**The effective electron mass and refractive index of crystals that contain fluorine from calculation**

For 12 crystals that contain fluorine, the effective electron mass and refractive index listed in the table are results of calculations carried out with VASP at the LDA level.

```
crystal    structure  electron mass (mₑ)  long-wavelength refractive index
NaZnCO3F       P-6m2                 0.4                              1.68
Cs2KYF6        Fm-3m                 0.4                              1.53
Cs2YAgF6       Fm-3m                 0.5                              1.63
BaLiTeF       P4/nmm                 0.5                              2.22
CsKH2F4         I422                 0.5                              1.46
CaF2        fluorite                 0.6                              1.54
KHF2          I4/mcm                 0.6                              1.42
BaCaCl2F2       P4mm                 0.6                              1.80
CaClF         P4/nmm                 0.6                              1.80
AgBiF4          R-3m                 0.8                              1.88
CsAsF6           R-3                 0.9                              1.50
LiBiF4          R-3m                 1.3                              1.74
```

The refractive index spans the range from 1.42 for KHF2 to 2.22 for BaLiTeF. No consistent connection between the effective electron mass and the refractive index emerges from these data. A mean refractive index of 1.47 is found for the 3 crystals that contain potassium, whereas the others reach an average of 1.75.